### Band gaps of crystals of space group Cm that contain tellurium: calculated values

The table lists the calculated band gaps of 7 crystals of space group Cm that contain tellurium, obtained at the LDA level with GPAW 26.7.0 with local orbitals. The structures used here had first been relaxed with PBE+D3(BJ). The average atomic mass came from the formula alone, not from the calculations.

\begin{tabular}{lrr}
\hline
crystal & band gap (eV) & mean atomic mass (u) \\
\hline
InBiSb2Te6 & 0.0 & 133 \\
In4Te2SeS & 0.2 & 103 \\
Hf3TeS5 & 0.0 & 91 \\
MoTeS & 0.6 & 85 \\
Ga4Te2SeS & 0.4 & 81 \\
Mo2TeSeS2 & 0.5 & 77 \\
Al4Te2SeS & 0.7 & 59 \\
\hline
\end{tabular}

Broadly, the crystals with the higher mean atomic masses were those with the smaller band gaps. A counterexample came from In4Te2SeS and Hf3TeS5: with 103 u the mean atomic mass of In4Te2SeS was higher than the 91 u of Hf3TeS5, but its band gap of 0.2 eV was larger than 0.0 eV.

Along the series Al4Te2SeS 0.7 eV, Ga4Te2SeS 0.4 eV, In4Te2SeS 0.2 eV, in which one element moved down a group of the periodic table, the band gap fell at every step. The 4 crystals that contain selenium had a mean band gap of 0.5 eV, the rest one of 0.2 eV.